In UPET, with PET-OMAD-S, the volume per atom and density were calculated for 12 crystals that contain hafnium, and the table reports the results. Unlike the other columns, the mean atomic mass comes from the formula rather than from the calculations.

| crystal | structure | mean atomic mass (u) | volume per atom (Å³) | density (g/cm³) |
|---|---|---|---|---|
| Hf4Mo2BN | P-3m1 | 116.33 | 15.63 | 12.36 |
| HfTi5CN5 | P3m1 | 41.66 | 9.75 | 7.09 |
| ZrHfTa2NbC5 | Imm2 | 78.46 | 11.50 | 11.33 |
| Zr2Hf2WC5 | R-3m | 78.33 | 11.92 | 10.92 |
| Zr2HfO6 | Immm | 50.77 | 10.73 | 7.86 |
| HfMoO5 | Pmn2_1 | 50.63 | 14.09 | 5.97 |
| ZrHfSe4 | R-3m | 97.60 | 21.13 | 7.67 |
| HfNbN2 | Pmmn | 74.85 | 10.88 | 11.42 |
| Zr4Hf2C3N3 | C2/m | 66.66 | 12.10 | 9.14 |
| HfTe2 | Fd-3m | 144.56 | 29.37 | 8.17 |
| HfTi2N3 | Immm | 52.71 | 10.07 | 8.69 |
| HfTa3 | Cmmm | 180.33 | 18.43 | 16.25 |

The volume per atom and the mean atomic mass tend to rise together: crystals with a larger volume per atom mostly show a higher mean atomic mass. Compare HfMoO5 and HfNbN2. Although the volume per atom of HfMoO5 is larger (14.09 Å³ against 10.88 Å³), its mean atomic mass (50.63 u) is lower than the 74.85 u of HfNbN2. The 5 crystals that contain nitrogen have a mean volume per atom of 11.69 Å³, the others one of 16.74 Å³.